The table below lists 6 point defects in crystals that contain oxygen with their maximum gap near the Fermi level and defect formation energy, all of them calculated with r2SCAN+D3(BJ) in the unnamed code.

| crystal | crystal structure | defect | max. gap near the Fermi level (eV) | defect formation energy (eV) |
|---|---|---|---|---|
| In2Ge2O7 | Fd-3m | Cu interstitial, cell of 45 atoms | 0.6 | 4.6 |
| Cu2O | Pn-3m | Cu vacancy, cell of 23 atoms | 0.9 | 0.0 |
| Ca2PtO4 | Pbam | Pt-on-Ca antisite, cell of 28 atoms | 1.0 | 6.9 |
| La3SO3 | R-3 | S vacancy, cell of 27 atoms | 2.6 | 5.6 |
| LaYO3 | R32 | La-on-Y antisite, cell of 40 atoms | 4.4 | 0.5 |
| Y3Sc2Al3O12 | Ia-3d | Y-on-Sc antisite, cell of 80 atoms | 4.9 | 0.7 |

If you try to line up the defect formation energies against the maximum gaps near the Fermi level, no clear pattern comes out for these crystals. If you run down the column, the Y-on-Sc antisite in Y3Sc2Al3O12 has the largest maximum gap near the Fermi level at 4.9 eV, and the Cu interstitial in In2Ge2O7 has the smallest at 0.6 eV.

The energies are for atoms exchanged with the pure elements, and the defects are neutral.